Below you find the minimum direct gaps for 15 crystals that contain tungsten. The numbers are calculated values. We used PBE in GPAW. The structures used here come from an earlier relaxation with PBEsol. No calculation is behind the mean atomic mass. You can read it off the formula.

| crystal | minimum direct gap (eV) | mean atomic mass (u) |
|---|---|---|
| HfWO5 (Pmm2) | 0.305 | 63.2 |
| W2MoO9 (P-3m1) | 0.545 | 50.6 |
| Ba2CaWS6 (I4/m) | 0.548 | 69.1 |
| WSi2O6 (C222) | 0.636 | 37.3 |
| WO3 (Imma) | 0.712 | 58.0 |
| WMo2TeO12 (Cm) | 0.827 | 43.5 |
| HfWO5 (Pmn2_1) | 0.870 | 63.2 |
| In6WO12 (R-3) | 2.198 | 56.0 |
| WSn2O5 (C2/m) | 2.615 | 62.7 |
| Sr2MgWO6 (Fm-3m) | 2.975 | 47.9 |
| Ba2MgWO6 (Fm-3m) | 2.995 | 57.9 |
| Ba2CaWO6 (I4/m) | 3.014 | 59.5 |
| Sr2CdWO6 (Fm-3m) | 3.098 | 56.7 |
| BaSrW2O8 (I-4) | 4.472 | 60.1 |
| ZnWO4 (F-43m) | 4.966 | 52.2 |

- Knowing the minimum direct gap of a crystal in this table does not tell you much about its mean atomic mass.
- Among the crystals that contain strontium, 3 in all, the mean minimum direct gap is 3.515 eV. Among the others it is 1.686 eV.
- The largest minimum direct gap belongs to ZnWO4 (4.966 eV). The smallest minimum direct gap belongs to HfWO5 (Pmm2) (0.305 eV).